### Films with (100) faces that contain molybdenum: mean nearest-neighbour distance and surface energy

Listed below are mean nearest-neighbour distance and surface energy of 13 films with (100) faces that contain molybdenum. Every value was calculated with PBE using VASP.

| crystal | crystal structure | film | mean nearest-neighbour distance (Å) | surface energy (J/m²) |
|---|---|---|---|---|
| CoMoSi(100) | Pnma | 6.0 Å | 2.3517 | 3.03 |
| NbMoSi4(100) | Cmmm | 9.2 Å | 2.5948 | 2.03 |
| NbMo(100) | Cmmm | 8.1 Å | 2.6831 | 2.97 |
| NbW2Mo2(100) | C2/m | 13.1 Å | 2.6668 | 3.36 |
| TaMo(100) | Cmmm | 9.7 Å | 2.6980 | 3.22 |
| AlMo(100) | Cmmm | 9.9 Å | 2.6551 | 2.18 |
| W2Mo(100) | Cmmm | 9.0 Å | 2.6871 | 3.12 |
| TiMo(100) | Cmmm | 4.8 Å | 2.5833 | 2.41 |
| WMoSi4(100) | C2/m | 15.8 Å | 2.5765 | 2.40 |
| TiMo3CN(100) | Imm2 | 8.5 Å | 2.0590 | 2.08 |
| TiMoC(100) | I-4m2 | 4.3 Å | 2.0618 | 2.01 |
| WMo(100) | Cmmm | 11.1 Å | 2.6864 | 3.60 |
| TaWMo(100) | Fmm2 | 8.0 Å | 2.6287 | 3.45 |

- As a rule, a higher surface energy goes with a larger mean nearest-neighbour distance in this table.
- Against the trend, the mean nearest-neighbour distance of CoMoSi(100) (2.3517 Å) is smaller than that of AlMo(100) (2.6551 Å), even though the surface energy of CoMoSi(100) is higher, 3.03 J/m² against 2.18 J/m².
- At the top of the range, WMo(100) reaches a surface energy of 3.60 J/m². At the bottom stands TiMoC(100) with 2.01 J/m².